The values in the table were not taken from experiment but calculated with PBEsol in VASP 6.6.1: they gave the volumes per atom of 11 crystals that contain iridium. Only the mean atomic mass was independent of the calculations, being fixed by the formula of each crystal.

| crystal | mean atomic mass (u) | volume per atom (Å³) |
|---|---|---|
| LaIr3 (R-3m) | 178.9 | 18.15 |
| Li3Zr2Ir3B (R3m) | 87.9 | 13.76 |
| Co3Ir (P3m1) | 92.3 | 11.60 |
| AlCuIr (Fmmm) | 94.2 | 13.60 |
| Al2PtIr (R-3m) | 110.3 | 13.90 |
| LaIr5 (P6/mmm) | 183.3 | 17.51 |
| IrWO6 (P4/mmm) | 59.0 | 13.47 |
| Ir3WO8 (P2/m) | 74.0 | 10.82 |
| SrCd4Ir (Pmma) | 121.6 | 23.04 |
| IrMo2 (fluorite) | 128.0 | 17.68 |
| Al4NiPt2Ir (Pmm2) | 93.6 | 13.51 |

The table showed a tendency for the mean atomic mass to be higher in crystals whose volume per atom was larger. One exception was SrCd4Ir. Its volume per atom of 23.04 Å³ was larger than the 17.51 Å³ of LaIr5, but its mean atomic mass of 121.6 u was lower than the 183.3 u of LaIr5. Reading down the column, we found the largest volume per atom for SrCd4Ir (23.04 Å³) and the smallest volume per atom for Ir3WO8 (10.82 Å³).